Calculated distance to the site's neighbours and change in volume per atom of point defects in crystals that contain silicon

The table below collects the calculated distance to the site's neighbours and change in volume per atom of 14 point defects in crystals that contain silicon, obtained with PBEsol in GPAW.

\begin{tabular}{lrrrr}
\hline
crystal & crystal structure & defect & mean distance to neighbours (Å) & change in volume (\%) \\
\hline
ZrSiSe & P4/nmm & P-doped, cell of 24 atoms & 2.6613 & -0.93 \\
Si5Ge & Pmma & B-doped, cell of 48 atoms & 2.0935 & -1.85 \\
Si3Ge4C & P3m1 & 8.33\% Mn & 2.3579 & -0.76 \\
Si5Ge3 & P3m1 & Ga-doped, cell of 32 atoms & 2.4212 & 0.37 \\
Si3Ge5 & P3m1 & 20\% Ga & 2.4698 & 0.45 \\
Si2Ge3Sn & I-4m2 & In-doped, cell of 30 atoms & 2.5787 & -0.07 \\
Si5Ge2 & Cm & 25\% As & 2.4221 & -0.44 \\
TaSi4C5 & Imm2 & 25\% P & 1.8190 & -2.09 \\
Si3Ge5Sn2 & Cm & B-doped, cell of 30 atoms & 2.1268 & -2.98 \\
Si4Ge5Sn & Cm & C-doped, cell of 30 atoms & 2.0553 & -4.35 \\
WSi2 & I4/mmm & Ta-doped, −0.5\% biaxial strain in the (001) plane, cell of 27 atoms & 2.6208 & 0.53 \\
Si & R-3m & 12.5\% P, −2\% biaxial strain in the (111) plane & 2.3288 & -0.86 \\
HfPdSi & Pnma & Cu-doped, cell of 24 atoms & 2.7887 & -0.58 \\
CoNiSi4 & P4/mmm & 25\% Ge & 2.5758 & 4.25 \\
\hline
\end{tabular}

Where the distance to the site's neighbours is larger, the change in volume per atom is usually larger too. An exception appears with P-doped ZrSiSe and Ga-doped Si5Ge3. Although P-doped ZrSiSe has the larger distance to the site's neighbours (2.6613 Å against 2.4212 Å), its change in volume per atom of −0.93 % is smaller than the 0.37 % of Ga-doped Si5Ge3. Similar in distance to the site's neighbours (2.5787 Å and 2.5758 Å), the crystals In-doped Si2Ge3Sn and CoNiSi4 with 25% Ge nonetheless differ markedly in change in volume per atom, at −0.07 % and 4.25 %.